For 10 crystals that contain aluminium, the densities of states near the Fermi level given here were computed with WC, using FLEUR. The crystal structures used here had been relaxed beforehand with PBEsol. Unlike the other columns, the mean atomic mass comes from the formula alone and not from the calculations.

\begin{tabular}{lrr}
\hline
crystal & DOS within 0.2 eV of the Fermi level (states/eV per atom) & mean atomic mass (u) \\
\hline
ZrAl3 (Cu3Au type) & 0.44 & 43 \\
Al4Pt (I4/m) & 0.38 & 61 \\
Al3Rh (Cu3Au type) & 0.31 & 46 \\
AlCuSe2 (Pmn2\_1) & 0.02 & 62 \\
AlInB2Sb4 (P222) & 0.38 & 81 \\
Ta3Al2W3 (R32) & 0.84 & 144 \\
Al2Cu2Ag2Au3 (P3m1) & 0.28 & 110 \\
Al7Si (P4/mmm) & 0.39 & 27 \\
TaAl3 (P4/mmm) & 0.41 & 65 \\
TaAl2 (P6/mmm) & 0.63 & 78 \\
\hline
\end{tabular}

At 0.84 states/eV per atom, the density of states near the Fermi level of Ta3Al2W3 is the highest listed, whereas that of AlCuSe2, at 0.02 states/eV per atom, is the lowest. No consistent pattern links the mean atomic mass to the density of states near the Fermi level among these crystals. The 3 crystals that contain tantalum have a mean density of states near the Fermi level of 0.63 states/eV per atom, while the remaining ones average 0.31 states/eV per atom.